Crystals of three elements: transverse speed of sound, Poisson's ratio and bulk modulus

Listed below are 11 crystals of three elements together with their transverse speed of sound, Poisson's ratio and bulk modulus, as obtained from calculations with PET-OMat-S in UPET 0.3.1.

| crystal | structure | transverse speed of sound (km/s) | Poisson's ratio | bulk modulus (GPa) |
|---|---|---|---|---|
| ZnCdSe2 | Pmc2_1 | 1.9 | 0.3257 | 49.56 |
| Mn2SeS | P3m1 | 2.2 | 0.3437 | 51.63 |
| NaGaS2 | I-42d | 2.2 | 0.3272 | 34.95 |
| Nb2PbC | P6_3/mmc | 2.7 | 0.2696 | 130.93 |
| SrNi2O3 | Cmmm | 3.1 | 0.2476 | 82.96 |
| Al4As3P | Pm-3m | 3.2 | 0.2823 | 84.72 |
| Ta3NbN4 | C2/c | 3.7 | 0.2791 | 343.83 |
| Al2AsP | Cm | 3.8 | 0.2578 | 73.89 |
| Ta2NbSi6 | C222 | 4.1 | 0.2086 | 178.41 |
| NbWSi4 | Cmmm | 4.3 | 0.2076 | 189.57 |
| Al8P3N5 | P3m1 | 4.3 | 0.3127 | 122.88 |

The crystals Ta3NbN4 and NaGaS2 mark the two ends of the range in bulk modulus, with 343.83 GPa and 34.95 GPa, respectively. Crystals with a higher transverse speed of sound tend to have a higher bulk modulus as well, although the relation is not strict. A counterexample is provided by Al2AsP and Nb2PbC. The former has the higher transverse speed of sound, 3.8 km/s as opposed to 2.7 km/s, but the lower bulk modulus, 73.89 GPa as opposed to 130.93 GPa. Al8P3N5 and Ta3NbN4 also depart from the tendency. The transverse speed of sound of Al8P3N5 is higher (4.3 km/s compared with 3.7 km/s), but its bulk modulus is lower, at 122.88 GPa against 343.83 GPa for Ta3NbN4. For the rest of the table the mean bulk modulus is 71.51 GPa, whereas for the 4 crystals that contain niobium it is 210.69 GPa.